Crystals of space group R-3m: lattice parameter a, minimum direct gap and density

The table lists the lattice parameter a, minimum direct gap and density of 6 crystals of space group R-3m, calculated with revPBE+D3(BJ) in Quantum ESPRESSO.

<table>
<tr><th>crystal</th><th>a (Å)</th><th>minimum direct gap (eV)</th><th>density (g/cm³)</th></tr>
<tr><td>MgZnO2</td><td>3.002</td><td>2.4</td><td>5.28</td></tr>
<tr><td>InAgO2</td><td>3.284</td><td>1.1</td><td>7.11</td></tr>
<tr><td>InCuO2</td><td>3.297</td><td>0.8</td><td>6.35</td></tr>
<tr><td>NaTlO2</td><td>3.385</td><td>0.9</td><td>7.91</td></tr>
<tr><td>Bi2Se3</td><td>4.120</td><td>0.1</td><td>7.92</td></tr>
<tr><td>Bi2Te3</td><td>4.353</td><td>0.3</td><td>8.14</td></tr>
</table>

Crystals with a larger lattice parameter a tend to have a smaller minimum direct gap. NaTlO2 and InCuO2 run against this tendency. Although the lattice parameter a of NaTlO2 is larger, 3.385 Å as against 3.297 Å, its minimum direct gap (0.9 eV) is larger than that of InCuO2 (0.8 eV). The minimum direct gap is largest for MgZnO2 (2.4 eV) and smallest for Bi2Se3 (0.1 eV).